This table covers 15 crystals that contain palladium. Its columns give the density, elastic constant C33, elastic constant C11 and elastic constant C44. The numbers come from r2SCAN calculations run in the unnamed plane-wave code.

```
crystal,structure,density (g/cm³),C33 (GPa),C11 (GPa),C44 (GPa)
PdSnH6,R-3,4.21,57.49,41,19.7
In4CuPd,P4/mmm,8.17,132.91,122,33.5
AgPdSn2,P-3m1,8.70,135.46,104,43.1
In4CoPd,P4/mmm,8.42,137.74,138,33.3
AuPdSnSb,P3m1,10.37,172.73,133,30.9
CrPd4,I4/m,10.69,198.44,220,64.9
ThPd2Ge2,I4/mmm,10.36,200.26,193,60.7
PdPtSn2,P-3m1,11.06,227.01,162,61.5
CaPd5,P6/mmm,8.85,241.87,188,53.4
Cu3Pd3Sn2,P-6m2,10.23,242.05,188,48.7
InAuPd2,P-3m1,12.62,251.37,127,53.5
FeNiPd2,P4/mmm,10.24,256.65,265,108.4
Mn4Co3Pd,P4/mmm,8.42,266.94,281,112.1
GaPd5P,P4/mmm,10.17,276.10,251,66.3
TaPd,P4/nmm,14.56,294.07,272,118.6
```

There is a tendency in the table. Crystals with a higher elastic constant C11 generally show a higher elastic constant C44. It holds for most crystals, but not necessarily for all. Here is one exception. The elastic constant C11 of AuPdSnSb is 133 GPa, and that of AgPdSn2 is 104 GPa. So AuPdSnSb has the higher elastic constant C11. But the elastic constant C44 of AuPdSnSb is lower: 30.9 GPa, compared with 43.1 GPa for AgPdSn2. Here is one more case that does not follow the tendency. It concerns In4CoPd and InAuPd2. In4CoPd has a higher elastic constant C11 than InAuPd2 (138 GPa and 127 GPa). But In4CoPd has a lower elastic constant C44 (33.3 GPa and 53.5 GPa). Which crystal has the highest elastic constant C44? The answer is TaPd, with 118.6 GPa. The lowest elastic constant C44 is found for PdSnH6, with 19.7 GPa. Now split the table into two groups. 5 crystals contain tin. Their mean elastic constant C44 is 40.8 GPa. The remaining crystals have a mean elastic constant C44 of 70.5 GPa.